### Point defects in crystals that contain tellurium and their computed distance to the site's neighbours and change in volume per atom

The values of distance to the site's neighbours and change in volume per atom below were calculated, not measured. They cover 9 point defects in crystals that contain tellurium and were obtained with MACE-MPA-0 in MACE 0.3.16.

```
crystal     crystal structure                                                               defect  mean distance to neighbours (Å)  change in volume (%)
In4Te3                   R-3m                                                             8.33% Cl                           3.2312                   0.9
Cd2TeSe                   R3m                                            P-doped, cell of 28 atoms                           2.5353                  -0.9
Cd3Te2Se                 C222                                           Cu-doped, cell of 24 atoms                           2.6502                  -2.7
SbAsTe2Se                  C2                                           Br-doped, cell of 30 atoms                           3.3343                   4.5
HfTeF2                 P4/mmm                                            V-doped, cell of 32 atoms                           2.1099                  -0.2
Cu2HgSnTe4              I-42m                                           Bi-doped, cell of 32 atoms                           3.0156                   1.1
TaAu3Te2S2               Cmm2  Sb-doped, −0.8% biaxial strain in the (010) plane, cell of 32 atoms                           2.7609                   0.5
Mg2InAgTe4              I-42m                                           Pb-doped, cell of 40 atoms                           3.1032                   1.7
HgTe              zinc blende                                                             6.25% Sb                           3.0413                   2.4
```

Of all entries, Br-doped SbAsTe2Se has the largest distance to the site's neighbours (3.3343 Å). V-doped HfTeF2 has the smallest (2.1099 Å). Crystals with a larger change in volume per atom mostly have a larger distance to the site's neighbours as well.

The tendency does not hold for V-doped HfTeF2 and Cu-doped Cd3Te2Se. V-doped HfTeF2 has a larger change in volume per atom (-0.2 % vs. -2.7 %). Its distance to the site's neighbours is nonetheless smaller (2.1099 Å vs. 2.6502 Å). HgTe with 6.25% Sb likewise runs against the tendency when compared with In4Te3 with 8.33% Cl. The change in volume per atom of HgTe with 6.25% Sb is 2.4 %, which is larger than the 0.9 % of In4Te3 with 8.33% Cl. Its distance to the site's neighbours, however, is 3.0413 Å and thus smaller than 3.2312 Å.